# Antimony vacancies, calculated maximum shift of a host atom, density of states near the Fermi level, defect formation energy and outward shift of the neighbours

Maximum shift of a host atom, density of states near the Fermi level, defect formation energy and outward shift of the neighbours were calculated for 16 antimony vacancies with PBEsol in VASP and are collected below.

| crystal | crystal structure | defect | max. shift of a host atom (Å) | DOS within 0.4 eV of the Fermi level (states/eV per atom) | defect formation energy (eV) | mean outward shift of neighbours (Å) |
|---|---|---|---|---|---|---|
| Ga2InBi2Sb | P3m1 | Sb vacancy, cell of 23 atoms | 0.97 | 0.31 | 1.959 | −0.529 |
| Ga2InSbP2 | P3m1 | Sb vacancy, cell of 23 atoms | 0.57 | 0.23 | 0.273 | −0.311 |
| BaCd2Sb2 | P-3m1 | Sb vacancy, cell of 29 atoms | 0.64 | 0.14 | 2.054 | −0.293 |
| SrHfSb2 | R-3m | Sb vacancy, cell of 27 atoms | 0.28 | 0.38 | 2.885 | 0.149 |
| Zr2CuSb3 | P-4m2 | Sb vacancy (5-fold site), cell of 23 atoms | 0.08 | 0.66 | 2.974 | 0.031 |
| Ni3Pt3Sb2 | P-4m2 | Sb vacancy (next to 4 Ni and 8 Pt), cell of 31 atoms | 0.08 | 0.72 | 0.598 | −0.063 |
| SrCu2Sb2 | P4/nmm | Sb vacancy (4-fold site), cell of 29 atoms | 0.15 | 0.28 | 0.829 | 0.086 |
| AlGa2Sb2P | P3m1 | Sb vacancy (next to 3 Al and 1 Ga), cell of 23 atoms | 0.47 | 0.16 | 2.582 | −0.268 |
| Hf2GaSb3 | P-4m2 | Sb vacancy (9-fold site), cell of 23 atoms | 0.08 | 0.45 | 3.104 | 0.006 |
| Zr4GeSb7 | Pm | Sb vacancy (site 2 of 7), cell of 23 atoms | 0.11 | 0.39 | 2.673 | 0.011 |
| BiSb3Te6 | Cm | Sb vacancy (site 2 of 3), cell of 29 atoms | 0.39 | 0.30 | 1.159 | −0.045 |
| CdSnSb2 | R3m | Sb vacancy (next to 1 Cd and 3 Sn), cell of 27 atoms | 0.48 | 0.35 | 1.310 | −0.287 |
| LaSb | rock salt | Sb vacancy, cell of 31 atoms | 0.07 | 0.33 | 3.049 | 0.069 |
| GaBSb2 | R3m | Sb vacancy (next to 3 B and 1 Ga), cell of 27 atoms | 2.90 | 0.17 | 0.605 | −0.818 |
| Mg3Sb2P4 | P-43m | Sb vacancy (site 1 of 2), cell of 35 atoms | 0.14 | 0.23 | −0.609 | 0.003 |
| Ba2BiSb2 | Immm | Sb vacancy, cell of 24 atoms | 0.51 | 0.31 | 1.012 | −0.083 |

The Sb vacancy in SrHfSb2 has the largest outward shift of the neighbours in the table, 0.149 Å. The Sb vacancy in GaBSb2 has the smallest, −0.818 Å. Crystals with a larger maximum shift of a host atom mostly have a smaller outward shift of the neighbours. Counterexample: maximum shift of a host atom of the Sb vacancy in SrHfSb2 is larger than that of the Sb vacancy in Ni3Pt3Sb2 (0.28 Å, 0.08 Å), yet the outward shift of the neighbours of the Sb vacancy in SrHfSb2 is larger (0.149 Å, −0.063 Å). One more deviation concerns the Sb vacancy in SrCu2Sb2 and the Sb vacancy in Hf2GaSb3. Of the two, the Sb vacancy in SrCu2Sb2 has the larger maximum shift of a host atom, 0.15 Å to 0.08 Å. Its outward shift of the neighbours (0.086 Å) is nevertheless larger than that of the Sb vacancy in Hf2GaSb3 (0.006 Å). Mean outward shift of the neighbours: −0.384 Å for the 5 crystals that contain gallium, −0.038 Å for the others.